Crystals that contain tin: minimum direct gaps

For 10 crystals that contain tin, the table gives the minimum direct gaps as obtained from GLLB-SC calculations carried out with GPAW. The geometries entering these calculations come from an earlier relaxation with PBEsol. The mean atomic mass is simply obtained from the formula, whereas the other values come from the calculations. We should keep in mind that such calculations do not show whether every one of these crystals can be made. Some are known only on paper.

| crystal | mean atomic mass (u) | minimum direct gap (eV) |
|---|---|---|
| Mg2SnF6 (P-62m) | 31.26 | 6.787 |
| Zn2SiSnO6 (R3) | 37.35 | 4.605 |
| Sn2P2O7 (P2_1/c) | 37.40 | 5.285 |
| GeSnO4 (Cmmm) | 42.56 | 2.883 |
| ZrSn3O8 (I-42m) | 47.95 | 4.099 |
| GeSnSeS3 (P1) | 61.08 | 3.219 |
| TiSn3Se2S6 (Cm) | 62.86 | 0.865 |
| Ge5SnSe6 (Pm) | 79.64 | 0.288 |
| Cd2Sn2SeS3 (Cm) | 79.67 | 0.978 |
| SnPb4Se4S (C2/m) | 129.55 | 0.407 |

On the whole, the minimum direct gap is smaller where the mean atomic mass is higher. Sn2P2O7 and Zn2SiSnO6 show that the rule can fail. The mean atomic mass is higher for Sn2P2O7 (37.40 u) than for Zn2SiSnO6 (37.35 u), whereas the minimum direct gap is larger for Sn2P2O7 (5.285 eV) than for Zn2SiSnO6 (4.605 eV). The largest minimum direct gap in the table belongs to Mg2SnF6 (6.787 eV), the smallest to Ge5SnSe6 (0.288 eV).